The following 12 crystals with the half-Heusler structure are listed with their density and mean nearest-neighbour distance, as calculated in GPAW with RPBE. Mean atomic masses are taken from the formulas, not from the calculations.

| crystal | density (g/cm³) | mean atomic mass (u) | mean nearest-neighbour distance (Å) |
|---|---|---|---|
| YPtBi | 10.5 | 164 | 2.9395 |
| ScAuSn | 8.5 | 120 | 2.8414 |
| HfPtSi | 11.5 | 134 | 2.6590 |
| LiZnAs | 4.4 | 49 | 2.6172 |
| TiPtGe | 9.6 | 105 | 2.6089 |
| AgHgO | 9.9 | 108 | 2.6015 |
| InAgO | 7.3 | 80 | 2.5988 |
| HfCoSi | 8.9 | 89 | 2.5276 |
| LiZnP | 3.5 | 34 | 2.5208 |
| NaAgO | 5.0 | 49 | 2.5146 |
| AlCuIr | 9.9 | 94 | 2.4870 |
| AlCuRu | 6.8 | 64 | 2.4789 |

The table shows a tendency toward a larger mean nearest-neighbour distance in crystals with a higher mean atomic mass. AlCuIr and LiZnAs depart from this. The mean atomic mass of AlCuIr is higher (94 u against 49 u), but its mean nearest-neighbour distance is smaller (2.4870 Å against 2.6172 Å).